# Calculated densities of states near the Fermi level of crystals of space group P4/nmm

For 9 crystals of space group P4/nmm, the table gives the densities of states near the Fermi level as calculated with LDA. The calculations were run in SIESTA. The calculations start from structures that were relaxed earlier with PBEsol. Unlike the other columns, the mean atomic mass needs no calculation, since it is fixed by the formula alone.

\begin{tabular}{lrr}
\hline
crystal & mean atomic mass (u) & DOS within 0.2 eV of the Fermi level (states/eV per atom) \\
\hline
TiGeSb & 80.75 & 0.43 \\
VWN & 82.93 & 0.44 \\
TaRuN & 98.68 & 0.73 \\
YPt2SnP & 125.75 & 0.42 \\
TiWN & 81.90 & 0.80 \\
RuWN & 99.64 & 0.68 \\
VRuN & 55.34 & 0.77 \\
ZrCuSi2 & 52.73 & 0.43 \\
NiRhAs & 78.84 & 0.17 \\
\hline
\end{tabular}

The values in the table do not show any clear tendency linking the density of states near the Fermi level with the mean atomic mass. Of the crystals in the table, TiWN has the highest density of states near the Fermi level, at 0.80 states/eV per atom, and NiRhAs has the lowest, at 0.17 states/eV per atom. If only the 5 crystals that contain nitrogen are considered, the mean density of states near the Fermi level is 0.68 states/eV per atom. The remaining crystals give a mean of 0.36 states/eV per atom.